For 10 films that contain gallium, the table gives the minimum direct gap, ionisation energy and electron affinity as calculated with PBEsol+D3 in GPAW. Before these calculations, the crystal structures are relaxed with r2SCAN.

```
crystal,crystal structure,film,minimum direct gap (eV),ionisation energy (eV),electron affinity (eV)
Ga5As3P2(100),Imm2,5.9 Å,0.61,5.2,4.909
AlGa4As4P(100),Imm2,6.0 Å,0.60,5.2,4.830
GaInP2(11-20),P3m1,6.0 Å,1.34,5.6,4.469
Al2GaN3(11-20),P-3m1,7.3 Å,0.26,4.6,4.343
GaAgSe2(110),I-42d,6.3 Å,1.55,5.7,4.168
Al2GaAs3(11-20),P3m1,8.0 Å,1.41,5.2,4.058
AlGa4Sb5(100),Imm2,8.7 Å,0.66,4.6,3.994
Ga2O3(0001),R-3c,9.0 Å,2.92,6.7,3.885
Ga2InSbAs2(100),Imm2,8.4 Å,1.05,4.7,3.736
GaAlN2(010),Cm,7.9 Å,2.22,5.7,3.518
```

- The minimum direct gap ranges from 0.26 eV for Al2GaN3(11-20) to 2.92 eV for Ga2O3(0001).
- The minimum direct gap and the ionisation energy follow a common tendency, with a larger minimum direct gap generally going with a higher ionisation energy.
- The tendency does not hold for AlGa4Sb5(100) and AlGa4As4P(100). With a minimum direct gap of 0.66 eV, AlGa4Sb5(100) exceeds AlGa4As4P(100) (0.60 eV) in this respect, but its ionisation energy of 4.6 eV is lower than that of AlGa4As4P(100), which is 5.2 eV.
- The comparison of Ga2InSbAs2(100) with Ga5As3P2(100) yields another exception. Here Ga2InSbAs2(100) shows the larger minimum direct gap, 1.05 eV against 0.61 eV, and nonetheless its ionisation energy is lower, 4.7 eV against 5.2 eV.